Crystals that contain germanium: shear modulus, volume per atom and Poisson's ratio

For 10 crystals that contain germanium, the shear modulus, volume per atom and Poisson's ratio were computed with MACE-MPA-0, using MACE. The results are given in the table.

| crystal | shear modulus (GPa) | volume per atom (Å³) | Poisson's ratio |
|---|---|---|---|
| ZrHfNbGeO8 (P222) | 85.6 | 10.834 | 0.326 |
| Si3Ge3N8 (R-3m) | 205.7 | 9.210 | 0.174 |
| CoRu3Si2Ge2 (Pm) | 97.3 | 13.958 | 0.273 |
| NiPdGe (Amm2) | 42.4 | 13.944 | 0.372 |
| SiGeN2O (P2_1) | 69.0 | 13.230 | 0.199 |
| ZrHfGe2O8 (I-4m2) | 76.7 | 12.038 | 0.325 |
| GeSn2Pb3 (Imm2) | 7.9 | 36.656 | 0.371 |
| Zn6GeO7 (C2/m) | 52.4 | 10.670 | 0.341 |
| Ta2NbGe6 (C222) | 116.3 | 16.233 | 0.240 |
| VPt4Ge (P-6m2) | 31.1 | 15.394 | 0.428 |

Crystals with a higher shear modulus mostly have a lower Poisson's ratio, though this is a tendency and not a strict rule. Compare ZrHfNbGeO8 with SiGeN2O. Although ZrHfNbGeO8 has the higher shear modulus (85.6 GPa versus 69.0 GPa), its Poisson's ratio of 0.326 is higher than the 0.199 of SiGeN2O. If we separate out the 3 crystals that contain silicon, their mean shear modulus comes to 124.0 GPa, against 58.9 GPa for the rest. These results do not establish that every crystal listed can be made. Some exist only as computed structures.